This section reports calculated Young's modulus and longitudinal speed of sound for 15 crystals that contain gold. All values were obtained with PET-MAD-S 1.6 as implemented in UPET.

```
crystal	structure	Young's modulus (GPa)	longitudinal speed of sound (km/s)
Cs4Au4I7Br5	Cmm2	17.43	2.128
Na2CdAu4S4	Ibam	19.05	2.427
Cs3RbAu4	Im-3m	19.47	1.805
K6Au2Si3Ge5	Pm	30.48	3.204
Ag9AuBi2	Cmmm	49.94	3.148
AuSn2Bi	P-3m1	50.00	3.039
InAu5	R32	52.84	2.797
NbAuGeC	R3m	54.19	4.130
Ba4LiAuPt2As4	Imm2	76.50	3.566
Cu3AuSn4	P-3m1	76.56	3.654
MgAu	CsCl type	77.34	3.319
YAu	CsCl type	80.90	3.424
Ca2AuPd3Si4	C222	112.47	4.889
ScAuSn	half-Heusler	113.81	4.135
ZrAlAu	Imma	177.80	4.727
```

No crystal in the table exceeds the Young's modulus of ZrAlAu, which is 177.80 GPa, and none falls below that of Cs4Au4I7Br5, which is 17.43 GPa. As a rule, the crystals whose Young's modulus is higher are also those whose longitudinal speed of sound is higher. The tendency is not without exceptions. One departure from the trend concerns InAu5 and K6Au2Si3Ge5. With a Young's modulus of 52.84 GPa, InAu5 lies above K6Au2Si3Ge5 at 30.48 GPa, but its longitudinal speed of sound, 2.797 km/s, is lower than that of K6Au2Si3Ge5, 3.204 km/s.